### Transverse speed of sound, Poisson's ratio, density and effective hole mass of crystals of space group Pm

Below are the transverse speed of sound, Poisson's ratio, density and effective hole mass of 6 crystals of space group Pm. The values are results of PBEsol calculations carried out with the unnamed code.

```
crystal	transverse speed of sound (km/s)	Poisson's ratio	density (g/cm³)	hole mass (mₑ)
Ga7BN8	4.466	0.254	6.01	0.5
Al4Ga2Sb3As2P	2.832	0.264	4.34	0.2
Ga4SeS3	1.845	0.277	4.09	0.6
Sc3AlN4	4.297	0.324	3.65	0.4
MgZn2CdTe4	1.772	0.330	5.25	0.3
Mg2ZnCdTe4	1.697	0.346	4.76	0.4
```

The values show no clear connection between density and Poisson's ratio.